The table below contains 19 films with (100) faces, together with their density of states near the Fermi level, surface energy and work function as calculated in GPAW 26.7.0 with PBE.

| crystal | crystal structure | film | DOS within 0.2 eV of the Fermi level (states/eV per atom) | surface energy (J/m²) | work function (eV) |
|---|---|---|---|---|---|
| SrN2(100) | I4/mmm | 13.5 Å | 0.6 | 0.6 | 2.2 |
| Sr4PdPb(100) | Pmn2_1 | 10.7 Å | 0.7 | 0.4 | 2.6 |
| ZrTi5N6(100) | C2/m | 19.5 Å | 0.5 | 1.5 | 3.0 |
| TiMoN(100) | I-4m2 | 8.5 Å | 0.8 | 1.8 | 3.7 |
| NbMo(100) | Cmmm | 6.5 Å | 1.9 | 3.2 | 3.7 |
| TaMo(100) | Cmmm | 4.9 Å | 1.6 | 3.1 | 3.8 |
| Hf4CuAu(100) | C2/m | 5.7 Å | 2.3 | 2.6 | 3.8 |
| TaW(100) | Cmmm | 6.5 Å | 1.5 | 3.6 | 4.0 |
| ZrAl3(100) | I4/mmm | 5.9 Å | 0.7 | 1.7 | 4.1 |
| FeCoNi(100) | I4mm | 6.2 Å | 1.0 | 2.3 | 4.4 |
| LaCuSbO(100) | P4/nmm | 4.1 Å | 0.8 | 0.6 | 4.4 |
| Mo3B2(100) | P4/mbm | 12.1 Å | 0.6 | 3.1 | 4.4 |
| PdGe(100) | Pnma | 8.8 Å | 0.3 | 1.3 | 4.5 |
| NiPdSiGe(100) | Pmn2_1 | 8.4 Å | 0.5 | 1.3 | 4.6 |
| MoP2(100) | C2/m | 11.1 Å | 0.4 | 1.5 | 4.6 |
| TaVP2(100) | Imm2 | 4.9 Å | 1.1 | 2.7 | 4.6 |
| IrMo(100) | Pmma | 13.4 Å | 0.8 | 2.5 | 4.8 |
| CoCu(100) | C2/m | 20.6 Å | 1.0 | 1.7 | 4.9 |
| MnCrB8(100) | C2/m | 10.8 Å | 0.2 | 3.7 | 5.3 |

Within this table, the work function and the density of states near the Fermi level appear to be unrelated. Among these crystals, the work function of MnCrB8(100) is the largest, at 5.3 eV. That of SrN2(100) is the smallest, at 2.2 eV. The mean work function is 3.0 eV for the 3 crystals that contain nitrogen and 4.3 eV for the others.